**Volume per atom, maximum zone-centre phonon frequency without LO shift and density for a set of crystals of 5 elements**

For 18 crystals of 5 elements, the volume per atom, maximum zone-centre phonon frequency without LO shift and density given here were calculated with PET-OMat-S, using UPET. No calculation enters the mean atomic mass, which is determined by the formula of each crystal.

```
crystal        structure  mean atomic mass (u)  volume per atom (Å³)  max. phonon at Γ, no LO shift (cm⁻¹)  density (g/cm³)
Y2GaRe4GeC2         Amm2                 108.9                  16.3                                857.50           11.098
BaSrHf2Au4Bi4        R3m                 183.8                  29.8                                123.24           10.258
Ni2PdIrSi2Ge2         Pm                  77.2                  14.3                                365.86            8.942
TaRuGePbO6         F-43m                  65.8                  12.7                                786.55            8.578
CsLaTaFeO6         F-43m                  60.5                  13.5                                764.77            7.418
SrLaTlWO6          F-43m                  71.1                  16.2                                824.19            7.272
LaMnTlMoO6         F-43m                  59.0                  13.5                                743.88            7.271
Zr2Hf4SiGeO16      P-4m2                  52.2                  12.4                                940.82            6.964
Hf4Ti2SiGeO16      P-4m2                  48.6                  11.9                                961.68            6.798
GaCuHg2Se3S           Cm                 100.4                  25.5                                282.16            6.544
CoNiPdPtSi8          R3m                  53.7                  14.6                                390.92            6.093
Zn3Pb3TeSe3S2       P31m                 103.9                  30.3                                282.76            5.694
MnGeSb2TeSe4          Cm                  90.5                  27.3                                195.01            5.511
CaLuScTe2Se2        P2/m                  96.2                  29.7                                232.83            5.374
ScIn4BAs5N          P3m1                  75.3                  25.0                                997.93            4.994
AlGaIn2AsP3           Cm                  61.8                  24.1                                409.41            4.252
K2In2IBr2Cl         P4mm                  78.7                  35.9                                137.29            3.645
Cs2InSbBrCl5        I4mm                  76.0                  37.9                                227.75            3.331
```

The volume per atom ranges from 11.9 Å³ for Hf4Ti2SiGeO16 to 37.9 Å³ for Cs2InSbBrCl5. Taken as a whole, the data suggest that a larger volume per atom is usually accompanied by a lower maximum zone-centre phonon frequency without LO shift. An exception is ScIn4BAs5N compared with LaMnTlMoO6: its volume per atom is larger, 25.0 Å³ against 13.5 Å³, yet its maximum zone-centre phonon frequency without LO shift, 997.93 cm⁻¹, is higher than the 743.88 cm⁻¹ of LaMnTlMoO6.